Table of band gap and maximum atomic spin moment: crystals that contain oxygen

The following table gives band gap and maximum atomic spin moment for 9 crystals that contain oxygen. These are calculated values, obtained with the unnamed code at the PBEsol0 level. All structures were first relaxed at the PBEsol level.

| crystal | structure | band gap (eV) | max. spin moment of an atom (μB) |
|---|---|---|---|
| MgCr2O4 | I4_1/amd | 5.17 | 2.443 |
| ZnCr2O4 | I4_1/amd | 4.96 | 2.436 |
| Ta2NiO6 | P-1 | 4.77 | 1.687 |
| ScFeO3 | R32 | 4.76 | 3.947 |
| Sr2MnGeO6 | P-3m1 | 4.66 | 2.609 |
| GaFeO3 | R32 | 4.49 | 3.928 |
| InFeO3 | R32 | 4.40 | 3.978 |
| ScFeBi2O6 | R3 | 4.18 | 3.975 |
| NbVMn2O7 | Cm | 2.52 | 4.013 |

For maximum atomic spin moment, the extremes are NbVMn2O7 at 4.013 μB and Ta2NiO6 at 1.687 μB, the former being the largest and the latter the smallest in the table. Crystals whose maximum atomic spin moment is larger mostly show a smaller band gap. MgCr2O4 and Ta2NiO6 are an exception: the maximum atomic spin moment of MgCr2O4 is larger (2.443 μB against 1.687 μB), but its band gap of 5.17 eV is larger than that of Ta2NiO6 (4.77 eV).